# A look at crystals of space group P4mm through their mean nearest-neighbour distance and band gap

None of the numbers in this table were measured. They are the mean nearest-neighbour distance and band gap of 7 crystals of space group P4mm, computed with SCAN in GPAW.

| crystal | mean nearest-neighbour distance (Å) | band gap (eV) |
|---|---|---|
| YMg2AsC | 2.327 | 0.0 |
| Ti2CuAg | 2.670 | 0.0 |
| Hf2Si2SeS | 2.622 | 0.0 |
| Ti2CuPt | 2.608 | 0.0 |
| KNbO3 | 2.084 | 2.1 |
| PbTiO3 | 1.984 | 2.1 |
| CsNbO3 | 2.101 | 2.2 |

The largest mean nearest-neighbour distance belongs to Ti2CuAg (2.670 Å), while PbTiO3 has the smallest (1.984 Å). Crystals with a larger band gap tend to have a smaller mean nearest-neighbour distance. The tendency does not hold everywhere. Compared with PbTiO3, CsNbO3 has a larger band gap (2.2 eV against 2.1 eV) but a larger mean nearest-neighbour distance (2.101 Å against 1.984 Å).